### Nitrogen-doped crystals that contain carbon: calculated substitution energy and change in volume per atom

For 9 nitrogen-doped crystals that contain carbon, the substitution energy and change in volume per atom were determined by calculation. The method was PET-OMat-S and the code was UPET 0.3.1.

| crystal | crystal structure | defect | substitution energy (eV) | change in volume (%) |
|---|---|---|---|---|
| Si3GeC4 | P3m1 | N-doped, cell of 32 atoms | -0.9 | -0.8 |
| TiC | P6_3/mmc | N-doped, cell of 32 atoms | -2.6 | -0.6 |
| WSiC2 | P6_3mc | N-doped, cell of 32 atoms | -1.6 | -0.6 |
| SiC | zinc blende | N-doped, cell of 54 atoms | -1.4 | -0.5 |
| Nb2AlC | P6_3/mmc | N-doped, cell of 32 atoms | -0.8 | -0.2 |
| TiTaC2 | R-3m | N-doped, cell of 28 atoms | -1.3 | -0.2 |
| HfTa3C4 | Pm-3m | N-doped, cell of 32 atoms | -0.9 | -0.1 |
| TiMoC2 | R-3m | N-doped, cell of 28 atoms | -1.2 | 0.0 |
| HfC | P6_3mc | N-doped, cell of 32 atoms | -2.7 | 0.3 |

Across the table, the substitution energy spans from -2.7 eV in N-doped HfC up to -0.8 eV in N-doped Nb2AlC. For the crystals listed, knowledge of the substitution energy gives little indication of the change in volume per atom.

Energies are quoted for neutral defects, with the pure elements serving as the reference for exchanged atoms.